Crystals that contain sulfur: effective hole mass and band gap

For 6 crystals that contain sulfur, the following table gives the effective hole mass and band gap as calculated with LMBJ in VASP 6.6.1. Before these calculations, the crystal structures are relaxed with r2SCAN. The column for mean atomic mass comes from the formula alone and not from the calculations. Some of these crystals exist only on paper, and calculations of this kind do not show which of them can be made.

\begin{tabular}{lrrr}
\hline
crystal & hole mass (mₑ) & band gap (eV) & mean atomic mass (u) \\
\hline
ZnBeS2 (Pmc2\_1) & 0.740 & 4.6 & 35 \\
B2CS (I-42d) & 0.388 & 2.4 & 16 \\
AgHgSI (Pmma) & 1.461 & 2.1 & 117 \\
Zn2AlAgSO3 (Cm) & 2.931 & 2.1 & 43 \\
SnS (Cmcm) & 0.165 & 0.7 & 75 \\
GaInAu2S4 (I-42m) & 0.306 & 0.5 & 88 \\
\hline
\end{tabular}

ZnBeS2 has the largest band gap in the table, 4.6 eV, and GaInAu2S4 has the smallest, 0.5 eV. The table shows a general tendency for the mean atomic mass to decrease as the band gap increases, although not in every case. AgHgSI and SnS go against this tendency: AgHgSI has the larger band gap (2.1 eV against 0.7 eV), yet its mean atomic mass is higher (117 u against 75 u).